Below you find the mean nearest-neighbour distance, density and formation energy for 9 crystals of three elements. The numbers are calculated values. We used optB86b-vdW in VASP 6.6.1. The mean atomic mass is not a calculated result. It follows from the formula.

| crystal | structure | mean nearest-neighbour distance (Å) | mean atomic mass (u) | density (g/cm³) | formation energy (eV/atom) |
|---|---|---|---|---|---|
| ZnGaCu2 | P4/mmm | 2.60 | 65.55 | 8.33 | -0.07 |
| BaZn2As2 | I4/mmm | 2.75 | 83.59 | 6.08 | -0.68 |
| AlCuSn | Ima2 | 2.66 | 69.75 | 6.55 | -0.03 |
| TaVS5 | P2_1/m | 2.19 | 56.03 | 3.57 | -0.71 |
| AlGa3Sb4 | P3m1 | 2.67 | 90.40 | 5.10 | -0.12 |
| Ti3VSi8 | C222 | 2.51 | 34.94 | 4.23 | -0.54 |
| In2Ni3Sn | P-6m2 | 2.62 | 87.40 | 8.45 | -0.24 |
| ZrHfO4 | P-4m2 | 2.07 | 55.62 | 8.29 | -3.73 |
| TiSnF6 | Fm-3m | 1.95 | 35.07 | 3.00 | -3.06 |

Compare the formation energy with the mean nearest-neighbour distance. On the whole, a higher formation energy comes with a larger mean nearest-neighbour distance. The tendency does not always hold. For ZnGaCu2 the formation energy is -0.07 eV/atom, for BaZn2As2 it is -0.68 eV/atom. The mean nearest-neighbour distance of ZnGaCu2 is 2.60 Å, which is smaller than the 2.75 Å of BaZn2As2. AlCuSn has the highest formation energy in the table, at -0.03 eV/atom. ZrHfO4 has the lowest formation energy, at -3.73 eV/atom.